The table below lists change in volume per atom, density of states near the Fermi level, distance to the site's neighbours and substitution energy for 8 copper-doped crystals, all calculated with PBE in the unnamed code.

| crystal | crystal structure | defect | change in volume (%) | DOS within 0.4 eV of the Fermi level (states/eV per atom) | mean distance to neighbours (Å) | substitution energy (eV) |
|---|---|---|---|---|---|---|
| AlAg6Sn | Pmm2 | Cu-doped, cell of 32 atoms | −1.0 | 0.3 | 2.89 | 0.2 |
| MnPt3 | Cu3Au type | Cu-doped, cell of 32 atoms | −0.4 | 0.9 | 2.77 | 1.0 |
| Pt4Si3Ge | Pm | Cu-doped, cell of 32 atoms | −0.6 | 0.2 | 2.70 | 0.3 |
| LiZnFe2As2 | P4mm | Cu-doped, cell of 24 atoms | −0.8 | 0.6 | 2.69 | 1.1 |
| NiPtSi2 | Pmc2_1 | Cu-doped, cell of 32 atoms | 0.7 | 0.3 | 2.58 | 1.4 |
| Ni2B | I4/mcm | Cu-doped, cell of 24 atoms | 0.6 | 0.6 | 2.49 | 0.6 |
| NiSi2 | fluorite | Cu-doped, cell of 24 atoms | 1.7 | 0.3 | 2.41 | 1.8 |
| CoNi3Si8 | Cmmm | Cu-doped, cell of 24 atoms | 1.7 | 0.3 | 2.41 | 1.9 |

There is a general tendency for a larger change in volume per atom to come with a higher substitution energy. Cu-doped Ni2B and Cu-doped LiZnFe2As2 don't fit this. The change in volume per atom of Cu-doped Ni2B is larger (0.6 % vs. −0.8 %), but its substitution energy of 0.6 eV is lower than the 1.1 eV of Cu-doped LiZnFe2As2. Cu-doped CoNi3Si8 comes out with the highest substitution energy, 1.9 eV. The lowest substitution energy belongs to Cu-doped AlAg6Sn, at 0.2 eV. Mean substitution energy: 1.4 eV for the 4 crystals that contain nickel, 0.7 eV for all others.

For the record: neutral defects only, and the energies assume atoms are exchanged with the pure elements.